The table below lists the outward shift of the neighbours, maximum gap near the Fermi level and maximum shift of a host atom of 8 point defects in crystals that contain lead. All values were calculated with LDA in VASP.

```
crystal    crystal structure                                             defect  mean outward shift of neighbours (Å)  max. gap near the Fermi level (eV)  max. shift of a host atom (Å)
Pb4Te3Se                R-3m  Se-on-Te antisite (site 2 of 2), cell of 32 atoms                                  -0.1                               0.269                            0.1
CsPb2Br5              I4/mcm         Br vacancy (4-fold site), cell of 31 atoms                                   0.0                               2.441                            0.1
PbTiO3                  P4mm                       Ti vacancy, cell of 29 atoms                                   0.2                               0.746                            1.2
NbAlPb2O6             P4/mmm                Pb-on-Al antisite, cell of 40 atoms                                   0.1                               1.235                            0.2
HfTiPb2O6               Pmm2          O vacancy (site 4 of 5), cell of 29 atoms                                   0.2                               1.380                            0.3
ZrTiPb2O6               P4mm         Pb vacancy (site 1 of 2), cell of 29 atoms                                   0.1                               1.885                            0.2
VAlPb2O6                Amm2                        V vacancy, cell of 39 atoms                                   0.3                               0.541                            0.8
ZrPbBi2O6                 R3         Bi vacancy (site 1 of 2), cell of 29 atoms                                   0.4                               1.118                            0.6
```

A larger outward shift of the neighbours usually goes together with a larger maximum shift of a host atom in this table. The tendency does not hold for the Bi vacancy in ZrPbBi2O6 and the Ti vacancy in PbTiO3. Of the two, the Bi vacancy in ZrPbBi2O6 has the larger outward shift of the neighbours, at 0.4 Å compared with 0.2 Å. Its maximum shift of a host atom, however, is smaller: 0.6 Å compared with 1.2 Å.